# Lattice parameter a and width of the top valence band for a set of crystals of space group P4/nmm

This table holds the lattice parameter a and width of the top valence band that I calculated for 7 crystals of space group P4/nmm. The calculations were done with PBEsol in the unnamed code.

```
crystal,a (Å),top valence band width (eV)
BeS,3.45,2.6
PbO,3.97,1.7
WO3,5.32,1.5
LaAgSO,4.03,1.4
BaCuSF,4.04,1.2
BiOF,3.74,1.0
YOF,3.81,1.0
```

The mean width of the top valence band is 1.1 eV for the 3 crystals that contain fluorine and 1.8 eV for those that do not. I see no clear relation between the width of the top valence band and the lattice parameter a in this table.